For 15 crystals that contain oxygen, the mean nearest-neighbour distance and band gap given below were calculated with MS0 using VASP. Mean atomic mass is fixed by the formula and needs no calculation.

| crystal | structure | mean nearest-neighbour distance (Å) | band gap (eV) | mean atomic mass (u) |
|---|---|---|---|---|
| SiO2 | rutile | 1.762 | 6.45 | 20.03 |
| BeO | P4_2/mnm | 1.612 | 8.23 | 12.51 |
| CuScO2 | P6_3/mmc | 1.906 | 2.52 | 35.12 |
| LuGaO3 | R-3c | 2.002 | 4.31 | 58.54 |
| ZrO2 | P4_2/nmc | 2.065 | 4.67 | 41.07 |
| Zr2N2O | I4/mmm | 2.038 | 2.05 | 45.29 |
| SiO2 | P2_1 | 1.605 | 6.25 | 20.03 |
| TiGeO4 | I-4m2 | 1.895 | 2.99 | 30.75 |
| ZrO | rock salt | 2.290 | 0.00 | 53.61 |
| WMoO6 | P4/n | 1.812 | 0.94 | 46.97 |
| Ba2InBiO6 | P4/mmm | 2.284 | 0.00 | 69.45 |
| KNbO3 | R3m | 2.049 | 3.04 | 36.00 |
| TiO2 | I4_1/amd | 1.944 | 2.64 | 26.62 |
| YGaO3 | R-3c | 2.018 | 4.57 | 41.33 |
| WO3 | ReO3 type | 1.904 | 0.78 | 57.96 |

- The mean atomic mass of LuGaO3 (58.54 u) is close to that of WO3 (57.96 u), while the band gap is 4.31 eV and 0.78 eV respectively.
- Crystals with a higher mean atomic mass generally have a smaller band gap.
- The tendency does not hold for LuGaO3 and CuScO2: the mean atomic mass of LuGaO3 is higher (58.54 u against 35.12 u), while its band gap is larger (4.31 eV against 2.52 eV).